In this table you will find 17 point defects in crystals that contain nitrogen. I computed their distance to the site's neighbours and change in volume per atom with GFN1-xTB, running tblite.

| crystal | crystal structure | defect | mean distance to neighbours (Å) | change in volume (%) |
|---|---|---|---|---|
| B4PN3 | Pmm2 | C-doped, cell of 32 atoms | 1.620 | −4.8 |
| Ti2CN | Pmmm | 8.33% Zr | 2.147 | 0.1 |
| Ti8N5 | P-4m2 | C-doped, cell of 26 atoms | 2.112 | 0.5 |
| Ti2N | P4_2/mnm | C-doped, cell of 24 atoms | 2.104 | 0.5 |
| In5As2P2N | R3m | 12.5% Se | 2.663 | 0.6 |
| Ti3N2 | R-3c | 12.5% C | 2.117 | 0.7 |
| B4AsPN2 | P1 | 25% C | 1.537 | 0.7 |
| Ti6CN5 | C2/m | 20% O | 2.159 | 1.3 |
| SiN2 | Pa-3 | Na-doped, cell of 48 atoms | 2.118 | 1.3 |
| Ga3InN4 | Amm2 | 8.33% Pb, −0.5% biaxial strain in the (010) plane | 2.217 | 1.6 |
| B3PN2 | P3m1 | 25% O | 1.798 | 1.8 |
| B6AsP2N3 | Cm | Ge-doped, cell of 24 atoms | 1.991 | 2.0 |
| B2PN | P3m1 | 25% Ge | 1.980 | 2.9 |
| BN | wurtzite | In-doped, cell of 72 atoms | 1.920 | 4.0 |
| ScGa5N6 | R3 | P-doped, cell of 24 atoms | 2.294 | 5.6 |
| Sc2Ga5InN8 | P-42m | Pb-doped, cell of 32 atoms | 2.241 | 7.3 |
| B4AsN3 | Pmm2 | 12.5% Ge | 2.068 | 12.8 |

A plot of distance to the site's neighbours against change in volume per atom for these crystals would show no clear trend. The distance to the site's neighbours ranges from 1.537 Å for B4AsPN2 with 25% C up to 2.663 Å for In5As2P2N with 12.5% Se.